Values of elastic constant C44, isotopically pure lattice thermal conductivity at 300 K and elastic constant C33 for 7 crystals that contain aluminium are given below. They were computed with the unnamed plane-wave code using r2SCAN.

\begin{tabular}{lrrr}
\hline
crystal & C44 (GPa) & lattice thermal conductivity at 300 K, single isotopes (W/(m K)) & C33 (GPa) \\
\hline
AlCuSe2 (I-42d) & 43.3 & 6 & 99.8 \\
Al2GaInSb4 (P-4m2) & 37.7 & 20 & 79.6 \\
Al3GaIn2As6 (P3m1) & 30.7 & 21 & 147.2 \\
AlIn2AsP2 (P3m1) & 32.2 & 36 & 139.4 \\
GaAlAs2 (P3m1) & 36.7 & 37 & 163.3 \\
Al6AsN5 (P31m) & 94.9 & 51 & 343.1 \\
AlP (wurtzite) & 41.1 & 97 & 186.6 \\
\hline
\end{tabular}

The largest value of isotopically pure lattice thermal conductivity at 300 K belongs to AlP (97 W/(m K)), the smallest to AlCuSe2 (6 W/(m K)). Crystals with a higher isotopically pure lattice thermal conductivity at 300 K tend to have a higher elastic constant C33. The tendency does not hold for Al2GaInSb4 compared with AlCuSe2. Although Al2GaInSb4 has the higher isotopically pure lattice thermal conductivity at 300 K (20 W/(m K), against 6 W/(m K) for AlCuSe2), its elastic constant C33 of 79.6 GPa is lower than the 99.8 GPa of AlCuSe2.